**Density, formation energy and mean nearest-neighbour distance of crystals of space group P4/mmm that contain oxygen**

Calculations with PBE in GPAW provide the density, formation energy and mean nearest-neighbour distance of the 17 crystals of space group P4/mmm that contain oxygen shown in the table below. It should be kept in mind that the mean atomic mass is determined by the formula, not by the calculations.

```
crystal     mean atomic mass (u)  density (g/cm³)  formation energy (eV/atom)  mean nearest-neighbour distance (Å)
Ce3HfO8                       61              7.8                     -3.3738                               2.3129
BaSrTi2O6                     42              5.5                     -3.0844                               2.1456
Ca2TaAlO6                     38              5.4                     -2.9560                               2.0576
CaZr2PbO6                     53              6.1                     -2.7933                               2.2356
Ba2Ti3PbO9                    51              6.6                     -2.7884                               2.1631
Ba2TaPO6                      58              6.9                     -2.3901                               2.1747
Ba2TaBiO6                     76              7.8                     -2.3517                               2.2723
Sr2NbBiO6                     57              6.1                     -2.2508                               2.2389
LaVSO2                        51              5.6                     -2.1555                               2.2306
Mg2ZrSnO6                     35              4.4                     -1.9959                               2.1765
Sr2CuTeO2                     66              5.5                     -1.7197                               2.4632
KLaRu2O6                      48              6.4                     -1.6913                               2.1147
NaLaRu2O6                     46              6.3                     -1.6610                               2.1010
RbLaRu2O6                     52              6.9                     -1.6551                               2.1268
TiRuPb2O6                     66              8.8                     -1.5886                               2.1355
TiPbSeO2                      73              7.2                     -1.5699                               2.2955
NaCuO                         34              3.9                     -0.8701                               2.0375
```

The mean nearest-neighbour distance is largest for Sr2CuTeO2, at 2.4632 Å, and smallest for NaCuO, at 2.0375 Å. The table shows a broad tendency for the mean atomic mass to follow the mean nearest-neighbour distance: where the mean nearest-neighbour distance is larger, the mean atomic mass is usually higher too. One departure concerns LaVSO2 and TiRuPb2O6. With a mean nearest-neighbour distance of 2.2306 Å, LaVSO2 exceeds TiRuPb2O6 (2.1355 Å), while its mean atomic mass, at 51 u, is lower than that of TiRuPb2O6, at 66 u. With PBE, volumes usually come out slightly larger than measured. The densities are therefore slightly underestimated.